**Calculated elastic constant C44, elastic constant C13 and Young's modulus of crystals of space group P-3m1**

MACE calculations at the MACE-MPA-0 level were carried out for 10 crystals of space group P-3m1, and the resulting elastic constant C44, elastic constant C13 and Young's modulus are tabulated below.

\begin{tabular}{lrrr}
\hline
crystal & C44 (GPa) & C13 (GPa) & Young's modulus (GPa) \\
\hline
Rb4CuIrC4 & 4.91 & 7 & 42.9 \\
LaMg2Ge2 & 23.51 & 25 & 64.3 \\
Mn6Fe3Si2Ge & 62.18 & 42 & 179.0 \\
Ca2Zn5Ni5 & 44.38 & 55 & 109.5 \\
Au2PdSn3 & 23.68 & 57 & 54.0 \\
CuPdSn2 & 35.71 & 57 & 60.9 \\
Sr3Ti2RuO9 & 82.38 & 113 & 209.9 \\
Fe3Co2Pt & 57.60 & 125 & 176.4 \\
YScTi2O6 & 67.59 & 125 & 147.2 \\
Zr2HfN3 & 152.13 & 190 & 332.5 \\
\hline
\end{tabular}

Where the Young's modulus is higher, the elastic constant C44 is, as a rule, higher too. An exception is formed by LaMg2Ge2 and Au2PdSn3: the Young's modulus of LaMg2Ge2 (64.3 GPa) is higher than that of Au2PdSn3 (54.0 GPa), yet its elastic constant C44 (23.51 GPa) is lower than that of Au2PdSn3 (23.68 GPa). Of all entries, the Young's modulus is highest for Zr2HfN3 (332.5 GPa) and lowest for Rb4CuIrC4 (42.9 GPa).

Some of these crystals exist only on paper, and calculations of this kind do not show whether all of them can be made.